Calculations with PBEsol in VASP give the maximum gap near the Fermi level and maximum atomic spin moment of the 8 point defects in crystals that contain oxygen listed here.

| crystal | crystal structure | defect | max. gap near the Fermi level (eV) | max. spin moment of an atom (μB) |
|---|---|---|---|---|
| YAsO4 | I4_1/amd | Y interstitial, cell of 37 atoms | 0.953 | 0.14 |
| Ba2LaTaO6 | R-3 | Sn-doped, cell of 40 atoms | 3.633 | 0.09 |
| CaTiGeO5 | C2/c | Ga-doped, cell of 32 atoms | 2.751 | 0.14 |
| AlGaO3 | R-3 | Pb-doped, cell of 40 atoms | 1.972 | 0.25 |
| ZnO | wurtzite | As-doped, cell of 36 atoms | 0.263 | 0.26 |
| MgCr2O4 | spinel | Mg-on-Cr antisite, cell of 28 atoms | 0.689 | 2.80 |
| Mg2ZnO3 | Immm | N-doped, cell of 30 atoms | 2.371 | 0.32 |
| CuRhO2 | R-3m | Ni-doped, cell of 28 atoms | 0.365 | 0.45 |

The largest maximum gap near the Fermi level in the table belongs to Sn-doped Ba2LaTaO6 (3.633 eV), the smallest to As-doped ZnO (0.263 eV). As a rule, a larger maximum gap near the Fermi level goes with a smaller maximum atomic spin moment, though the pattern is not strict. The trend does not hold everywhere. Compared with As-doped ZnO, the Mg-on-Cr antisite in MgCr2O4 has a larger maximum gap near the Fermi level (0.689 eV against 0.263 eV), but its maximum atomic spin moment is larger (2.80 μB against 0.26 μB).